# Calculated effective hole mass, volume per atom and density for crystals that contain silver

This report covers 8 crystals that contain silver. Their effective hole mass, volume per atom and density were obtained from HISS calculations carried out with the unnamed code. Unlike the other columns, the mean atomic mass needs no calculation. It follows from the formula.

| crystal | structure | hole mass (mₑ) | mean atomic mass (u) | volume per atom (Å³) | density (g/cm³) |
|---|---|---|---|---|---|
| MgCuAgSiSe4 | I-4 | 0.5 | 67.46 | 23.5 | 4.77 |
| LiGa2AgSe4 | I-4 | 0.5 | 71.27 | 23.9 | 4.95 |
| MgAg2SiSe4 | I-42m | 0.8 | 73.00 | 25.1 | 4.82 |
| FeAg2GeSe4 | Pmn2_1 | 0.4 | 82.51 | 25.1 | 5.45 |
| Ag3P | ReO3 type | 0.7 | 88.65 | 27.7 | 5.30 |
| KMnAgCl6 | P312 | 3.9 | 46.07 | 28.8 | 2.66 |
| MgAg2SnTe3S | Cc | 0.3 | 96.70 | 30.8 | 5.22 |
| Ag2HgSnTe3S | Cc | 0.3 | 118.74 | 31.1 | 6.34 |

The effective hole mass and the mean atomic mass broadly run against each other here. Where the effective hole mass is larger, the mean atomic mass is mostly lower. Compare MgAg2SiSe4 with MgCuAgSiSe4. Although MgAg2SiSe4 has a larger effective hole mass (0.8 mₑ versus 0.5 mₑ), its mean atomic mass is higher (73.00 u versus 67.46 u).